Calculated values, PBEsol in SIESTA 5.4.2: effective electron mass and band gap for 9 crystals of three elements, one row per crystal. The structures are not relaxed at this level. I took them from a rev-vdW-DF2 relaxation done beforehand. Mean atomic masses follow from the formulas alone.

```
crystal	structure	electron mass (mₑ)	band gap (eV)	mean atomic mass (u)
MgGa2H8	P-3m1	0.46	3.4	15.6
Sc2Ge2Te5	P-3m1	0.47	0.6	97.0
WMoTe4	P-3m1	0.48	0.7	131.7
MgIn2H8	P-3m1	0.60	2.8	23.8
Sc4GeTe7	P-3m1	0.60	0.4	95.5
MgGeO2	P4mm	0.62	1.1	32.2
MgPbO2	P4mm	0.63	1.8	65.9
MoTeSe	P-6m2	0.71	0.5	100.8
NiSnBr6	R3	2.39	1.0	82.1
```

Sorting by the effective electron mass does not bring the band gap into any recognisable order.